# Computed lattice parameter a, density and formation energy for crystals of space group P6/mmm that contain gallium

For 16 crystals of space group P6/mmm that contain gallium, the table lists the lattice parameter a, density and formation energy as computed with PBEsol. I ran all calculations in the unnamed code.

```
crystal    a (Å)  density (g/cm³)  formation energy (eV/atom)
GaIr3Ge2  5.4494            13.04                     -0.1960
MgGa6Co6  4.9246             7.93                     -0.2376
SrGa2Ag3  5.7374             7.53                     -0.2650
GaCo3Ge2  4.9579             8.08                     -0.3082
TiGa2     4.2774             6.79                     -0.3419
CaTiGa4   4.2598             5.68                     -0.3631
SrGa2Ir3  5.5544            12.76                     -0.4540
GaRh3Ge2  5.4023             8.88                     -0.4811
SrGa2Au3  5.8773            11.22                     -0.4848
LaTiGa4   4.2891             6.86                     -0.4961
SrGa2     4.2980             5.03                     -0.5185
TbYGa4    4.1761             7.22                     -0.6938
YGa2      4.1639             6.26                     -0.7200
LaGa2     4.2735             6.67                     -0.7223
LaGa3Pd2  5.3928             8.67                     -0.7900
SrGa2Pt3  5.6142            12.45                     -0.8698
```

In general, the lattice parameter a is larger where the density is higher, although the trend is not strict. Compare TbYGa4 and SrGa2. The density of TbYGa4 is higher (7.22 g/cm³ against 5.03 g/cm³), but its lattice parameter a is smaller (4.1761 Å against 4.2980 Å), contrary to the tendency.